The table lists the calculated minimum direct gap, density and volume per atom of 9 crystals that contain chlorine, obtained at the r2SCAN+D4 level with VASP 6.6.1. Unlike the other columns, the mean atomic mass required no calculation beyond the formula.

```
crystal    structure  minimum direct gap (eV)  density (g/cm³)  volume per atom (Å³)  mean atomic mass (u)
NaInCl4         P3m1                     0.83             3.18                  24.4                 46.60
TeCl2         rutile                     1.11             2.78                  39.5                 66.17
Ag2ICl          P4mm                     1.93             6.07                  25.9                 94.52
LaClO         P4/nmm                     4.58             5.44                  19.4                 63.45
Li6BrClO2     P4/mmm                     5.32             2.68                  11.7                 18.90
RbCl       rock salt                     5.59             2.81                  35.8                 60.46
BaClF         P4/nmm                     5.94             4.59                  23.1                 63.93
LiCl        wurtzite                     6.72             1.74                  20.2                 21.20
BeCl2           Ibam                     7.40             2.01                  22.0                 26.64
```

No crystal in the table exceeded the volume per atom of TeCl2, which came to 39.5 Å³, and none fell below the 11.7 Å³ of Li6BrClO2. Where the mean atomic mass was higher, the volume per atom was usually larger too. A counterexample came from LaClO and NaInCl4: with 63.45 u the mean atomic mass of LaClO was higher than the 46.60 u of NaInCl4, but its volume per atom of 19.4 Å³ was smaller than 24.4 Å³.